Below are the calculated elastic constant C11, elastic constant C44, density of states near the Fermi level and elastic constant C12 of 7 crystals that contain molybdenum. The calculations used r2SCAN as implemented in VASP.

```
crystal   structure  C11 (GPa)  C44 (GPa)  DOS within 0.2 eV of the Fermi level (states/eV per atom)  C12 (GPa)
MoSeO        P4/nmm     126.19          4                                                      0.566      127.2
Cd3Mo    Cu3Au type     166.32         70                                                      0.280       90.7
AlMo3         Fm-3m     271.82        112                                                      0.803      206.2
NbMo      CsCl type     389.85         58                                                      0.551      144.6
MoB2       P6_3/mmc     532.25        255                                                      0.183      183.7
MoB3           R-3m     625.65        253                                                      0.114      102.0
MoC         WC type     645.41        261                                                      0.197      220.5
```

As a rule, though not without exceptions, the density of states near the Fermi level is lower for crystals whose elastic constant C11 is higher. The tendency does not hold for AlMo3 and MoSeO. Although the elastic constant C11 of AlMo3 is higher (271.82 GPa compared with 126.19 GPa), its density of states near the Fermi level of 0.803 states/eV per atom is higher than the 0.566 states/eV per atom of MoSeO. The highest density of states near the Fermi level in the table belongs to AlMo3 (0.803 states/eV per atom), the lowest to MoB3 (0.114 states/eV per atom).